### Bulk modulus, maximum zone-centre phonon frequency without LO shift and density for a set of crystals of space group P2_1/m

For 14 crystals of space group P2_1/m, the bulk modulus, maximum zone-centre phonon frequency without LO shift and density were calculated with PET-OMat-S, using UPET, and the results are collected in the following table.

| crystal | bulk modulus (GPa) | max. phonon at Γ, no LO shift (cm⁻¹) | density (g/cm³) |
|---|---|---|---|
| TiMo2 | 189 | 236 | 8.3 |
| CoPtB2 | 250 | 765 | 12.2 |
| Ti2NiPdSi2 | 165 | 396 | 6.2 |
| PdPtGe2 | 132 | 232 | 11.1 |
| AgMo | 144 | 219 | 10.1 |
| HfTaSiGe | 147 | 423 | 11.3 |
| NiIrSiGe | 166 | 402 | 10.2 |
| PtIrSiGe | 177 | 397 | 12.9 |
| TiCo2MoSi2 | 206 | 435 | 6.9 |
| TiTaCo2Si2 | 197 | 433 | 8.5 |
| NiRuGe2 | 148 | 264 | 8.8 |
| CoPtSiGe | 163 | 360 | 10.3 |
| TiIrSi2 | 165 | 419 | 8.5 |
| MgSb2 | 33 | 234 | 5.4 |

The highest bulk modulus in the table is found for CoPtB2, at 250 GPa, and the lowest bulk modulus for MgSb2, at 33 GPa. Crystals with a higher maximum zone-centre phonon frequency without LO shift are generally found to have a higher bulk modulus as well, although the trend is not followed in every case. Exceptions do occur. For HfTaSiGe, a maximum zone-centre phonon frequency without LO shift of 423 cm⁻¹ is found together with a bulk modulus of 147 GPa, and for TiMo2, a maximum zone-centre phonon frequency without LO shift of 236 cm⁻¹ together with a bulk modulus of 189 GPa. Thus HfTaSiGe has the higher maximum zone-centre phonon frequency without LO shift, but its bulk modulus is lower. Averaged over the 4 crystals that contain cobalt, the bulk modulus comes to 204 GPa, against 147 GPa for the crystals that do not.